Crystals of space group Cm that contain phosphorus and their calculated formation energy and band gap

The following values of formation energy and band gap were obtained from r2SCAN calculations in GPAW 26.7.0 for 11 crystals of space group Cm that contain phosphorus. The mean atomic mass is not a result of the calculations, but follows directly from the formula.

<table>
<tr><th>crystal</th><th>mean atomic mass (u)</th><th>formation energy (eV/atom)</th><th>band gap (eV)</th></tr>
<tr><td>TaNb3P4</td><td>73</td><td>−1.09</td><td>0.0</td></tr>
<tr><td>Ta3Nb3AsP5</td><td>88</td><td>−1.01</td><td>0.0</td></tr>
<tr><td>In5Sb2P3</td><td>91</td><td>−0.30</td><td>0.2</td></tr>
<tr><td>Al2In4SbP5</td><td>66</td><td>−0.40</td><td>0.5</td></tr>
<tr><td>In5As2P3</td><td>82</td><td>−0.39</td><td>0.6</td></tr>
<tr><td>AlIn6As5P2</td><td>82</td><td>−0.42</td><td>0.6</td></tr>
<tr><td>AlB3PN3</td><td>17</td><td>−0.71</td><td>0.8</td></tr>
<tr><td>Al3In2Sb2P3</td><td>65</td><td>−0.41</td><td>1.4</td></tr>
<tr><td>Al3InAsP3</td><td>45</td><td>−0.63</td><td>1.8</td></tr>
<tr><td>AlInP2</td><td>51</td><td>−0.55</td><td>1.9</td></tr>
<tr><td>KPH2SO3</td><td>19</td><td>−1.60</td><td>5.3</td></tr>
</table>

On the whole, a larger band gap goes together with a lower mean atomic mass in this table. One exception concerns AlInP2 and AlB3PN3. The band gap is larger for AlInP2 (1.9 eV) than for AlB3PN3 (0.8 eV), while the mean atomic mass of AlInP2, at 51 u, is higher than that of AlB3PN3, at 17 u.